## Band gaps of crystals that contain indium

For 15 crystals that contain indium, we calculated the band gaps with r2SCAN, using GPAW 26.7.0. The results are collected in the following table. For the geometry, we used structures that had already been relaxed with rev-vdW-DF2. Keep in mind that the mean atomic mass comes from the chemical formula, not from the calculations.

```
crystal            mean atomic mass (u)  band gap (eV)
InGeBi3Te7 (P3m1)                   142            0.2
InGe2BiTe5 (P3m1)                   123            0.3
InI (Cmcm)                          121            1.5
YInGe2Te5 (P3m1)                    110            0.3
GaInGe2Te5 (P3m1)                   108            0.0
InAuAsCl (P3m1)                     106            0.0
In2PI (P-6m2)                        97            1.0
InFeTeSe (P3m1)                      94            0.0
GaInSbCl (P3m1)                      85            0.0
GaInBr2Cl2 (C2/m)                    69            2.1
In2Ge2O5 (P-3m1)                     51            0.5
In2B2PN3 (Pmm2)                      41            0.0
InBN2 (P-62m)                        38            1.4
InB2P3 (Cmcm)                        38            0.0
CaInH2N (P-6m2)                      34            0.8
```

InGe2BiTe5 and InI have nearly the same mean atomic mass (123 u and 121 u), but clearly different values of the band gap: 0.3 eV and 1.5 eV. If you sort the crystals by mean atomic mass, the band gap does not rise or fall in any clear pattern.